The table lists the densities of states near the Fermi level of 11 crystals that contain titanium, calculated with SCAN in VASP 6.6.1. The crystal structures were relaxed beforehand with PBEsol. The mean atomic mass requires no calculation beyond the formula.

```
crystal    structure  mean atomic mass (u)  DOS within 0.2 eV of the Fermi level (states/eV per atom)
TiVO4          I-4m2                 27.13                                                        0.5
Hf4TiC5         R-3m                 82.19                                                        0.1
Sc2TiAgN4      P-6m2                 37.71                                                        0.2
Sr2TiNbO6     P4/mmm                 41.20                                                        0.2
Ti3WC4          R-3m                 46.94                                                        0.2
TiTaW2Mo4       R-3m                122.54                                                        0.6
Zr4TiN5         R-3m                 48.28                                                        0.3
Ti2GeO3        P-6m2                 36.06                                                        0.7
Ti3TaSi4        Pmmm                 54.61                                                        0.5
ZrTi2WN4        P2/m                 53.35                                                        0.4
Sr2TiTaO6     P4/mmm                 50.01                                                        0.2
```

Sorting by the density of states near the Fermi level gives no recognizable order in the mean atomic mass.